The table lists the change in volume per atom and distance to the site's neighbours of 6 point defects in crystals that contain mercury, calculated with PBEsol in the unnamed plane-wave code.

```
crystal       crystal structure                      defect  change in volume (%)  mean distance to neighbours (Å)
HgS                 zinc blende  Cl-doped, cell of 32 atoms                  1.79                            2.859
ZnCd3HgSe5                   Cm  Bi-doped, cell of 40 atoms                  1.25                            2.780
CuAgHgGeTe4                 I-4  In-doped, cell of 32 atoms                  0.96                            2.783
Ag2HgSnSe2S2                 C2                    12.5% Au                 -0.54                            2.624
ZnHgTeSe                    R3m  Cu-doped, cell of 28 atoms                 -1.15                            2.493
Na4HgP2                    R-3m   C-doped, cell of 28 atoms                 -3.20                            2.056
```

Crystals with a larger change in volume per atom mostly have a larger distance to the site's neighbours as well. This does not hold for Bi-doped ZnCd3HgSe5 and In-doped CuAgHgGeTe4. The change in volume per atom of Bi-doped ZnCd3HgSe5, 1.25 %, exceeds the 0.96 % of In-doped CuAgHgGeTe4, but the distance to the site's neighbours of Bi-doped ZnCd3HgSe5 is smaller: 2.780 Å against 2.783 Å. Cl-doped HgS has the largest change in volume per atom in the table, 1.79 %, and C-doped Na4HgP2 the smallest, -3.20 %.